### Crystals of space group R32: calculated lattice parameter a, formation energy and elastic constant C13

Below are the lattice parameter a, formation energy and elastic constant C13 for 9 crystals of space group R32. All values come from r2SCAN calculations that I ran in the unnamed code.

```
crystal  a (Å)  formation energy (eV/atom)  C13 (GPa)
TaV2N3    4.87                     -1.3290     138.85
TaW2N3    5.00                     -0.5539     250.74
TaNb2N3   5.11                     -1.3362     142.06
YAlO3     5.35                     -3.3773     124.18
YGaO3     5.38                     -2.8235     125.13
YInO3     5.63                     -2.8046     112.62
YTlO3     5.74                     -2.2742     101.70
Ti3W5     7.09                      0.0822     203.48
W5Mo3     7.13                      0.1011     236.94
```

Elastic constant C13 and formation energy broadly move together. Most crystals with a higher elastic constant C13 also have a higher formation energy. One exception is YAlO3: its elastic constant C13 is higher than that of YTlO3 (124.18 GPa against 101.70 GPa), yet its formation energy is lower (-3.3773 eV/atom against -2.2742 eV/atom).

I find the highest elastic constant C13 for TaW2N3, 250.74 GPa, and the lowest elastic constant C13 for YTlO3, 101.70 GPa. Along the series YAlO3 124.18 GPa, YGaO3 125.13 GPa, YInO3 112.62 GPa, YTlO3 101.70 GPa, only one element changes, moving down its group, but the elastic constant C13 does not change in one direction throughout.